**Summary of ionisation energy and band gap across films that contain zinc**

The table below gives the ionisation energy and band gap of 13 films that contain zinc, all calculated with PBE0@PBE in GPAW 26.7.0. I should mention that the crystal structures were relaxed beforehand with PBE, not with the method used here.

| crystal | crystal structure | film | ionisation energy (eV) | band gap (eV) |
|---|---|---|---|---|
| Li2ZnCdP2(11-20) | R3m | 4.2 Å | 5.0 | 2.8 |
| ZnCdTe2(11-20) | R3m | 6.8 Å | 6.1 | 3.0 |
| ZnTe(10-10) | wurtzite | 3.8 Å | 6.4 | 3.7 |
| MgZnTe2(11-20) | P3m1 | 13.4 Å | 6.4 | 3.3 |
| Zn2TeSe(11-20) | R3m | 8.4 Å | 6.4 | 3.2 |
| Zn2CdSe3(010) | Imm2 | 18.7 Å | 6.7 | 2.7 |
| ZnCdSeS(11-20) | P3m1 | 6.2 Å | 7.1 | 3.7 |
| CdZnS2(11-20) | R3m | 8.0 Å | 7.2 | 3.7 |
| ZnS(10-10) | wurtzite | 10.0 Å | 7.2 | 4.1 |
| Mg3Zn2O5(001) | Immm | 15.1 Å | 7.6 | 3.6 |
| ZnO(10-10) | wurtzite | 14.2 Å | 7.8 | 3.1 |
| ZnP2O6(001) | C2/c | 4.7 Å | 10.0 | 5.4 |
| MgZnF4(100) | Cmmm | 10.1 Å | 11.1 | 7.3 |

Of all the crystals here, MgZnF4(100) has the highest ionisation energy (11.1 eV) and Li2ZnCdP2(11-20) the lowest (5.0 eV). The table suggests that the ionisation energy tends to be higher in crystals whose band gap is larger, at least as a rule. There are exceptions, such as ZnTe(10-10) compared with ZnO(10-10). The band gap is larger for ZnTe(10-10), at 3.7 eV rather than 3.1 eV, and yet the ionisation energy is lower, at 6.4 eV rather than 7.8 eV. If you take the 3 crystals that contain oxygen, their mean ionisation energy comes to 8.5 eV, against 7.0 eV for the remainder.